Calculated density and mean nearest-neighbour distance of crystals of two elements

Using PBEsol in the unnamed plane-wave code, the density and mean nearest-neighbour distance were calculated for 16 crystals of two elements, and these values make up the table below. While the other values come from the calculations, the mean atomic mass is fixed by the formula of each crystal.

```
crystal	density (g/cm³)	mean atomic mass (u)	mean nearest-neighbour distance (Å)
SiO2 (Fd-3m)	1.95	20.0	1.61
Si5Sn3 (Pmm2)	4.14	62.1	2.47
VO2 (Pnma)	4.41	27.6	1.85
Al2Ni (P-62m)	4.74	37.6	2.48
SnO2 (P3_121)	5.01	50.2	1.95
SiSn3 (Imm2)	5.20	96.1	2.60
GeSe2 (Pa-3)	5.28	76.9	2.53
La3Ce (Cu3Au type)	7.49	139.2	3.52
RuSi (Pnma)	8.07	64.6	2.44
RuTe2 (Pa-3)	9.13	118.8	2.64
Co4Pd3 (C2/m)	10.60	79.3	2.46
Ru9Mo (P-6m2)	12.35	100.6	2.64
NbW (R-3m)	13.53	138.4	2.79
Cu2Pt (Cmcm)	14.03	107.4	2.58
W3Mo (P4/mmm)	17.23	161.9	2.73
Ag2Au7 (P-31m)	17.41	177.2	2.87
```

Crystals with a larger mean nearest-neighbour distance tend to have a higher mean atomic mass as well, although this is a general tendency and not a strict rule. Al2Ni does not follow this trend, however: its mean nearest-neighbour distance is larger than that of RuSi (2.48 Å against 2.44 Å), yet its mean atomic mass, 37.6 u, is lower than the 64.6 u of RuSi. The mean nearest-neighbour distance ranges from 1.61 Å for SiO2, which has the smallest mean nearest-neighbour distance, up to 3.52 Å for La3Ce, which has the largest mean nearest-neighbour distance.